# Calculated Fermi velocity and density of states near the Fermi level of crystals that contain scandium

We calculated the Fermi velocity and density of states near the Fermi level of 7 crystals that contain scandium using PBEsol as implemented in SIESTA. The table below collects the values. The atomic positions and cells came from an earlier relaxation with PBE.

| crystal | structure | mean Fermi velocity (×10⁵ m/s) | DOS within 0.2 eV of the Fermi level (states/eV per atom) |
|---|---|---|---|
| ScSb | rock salt | 6.6 | 0.2 |
| ScInNi2 | Heusler | 4.9 | 0.6 |
| ScRu | CsCl type | 4.9 | 1.0 |
| ScHf2V | Pmm2 | 2.2 | 1.1 |
| ScTa2V | Pmm2 | 3.0 | 1.1 |
| ScZr2V | Pmm2 | 2.2 | 1.2 |
| ScTi2V | Pmm2 | 2.0 | 1.3 |

The density of states near the Fermi level ranged from 0.2 states/eV per atom for ScSb to 1.3 states/eV per atom for ScTi2V. Broadly, the crystals with the higher Fermi velocities were those with the lower densities of states near the Fermi level. Where only one element changed, moving down its group, the density of states near the Fermi level went down steadily: ScTi2V 1.3 states/eV per atom, ScZr2V 1.2 states/eV per atom, ScHf2V 1.1 states/eV per atom. The 4 crystals that contain vanadium had a mean density of states near the Fermi level of 1.2 states/eV per atom, the rest one of 0.6 states/eV per atom.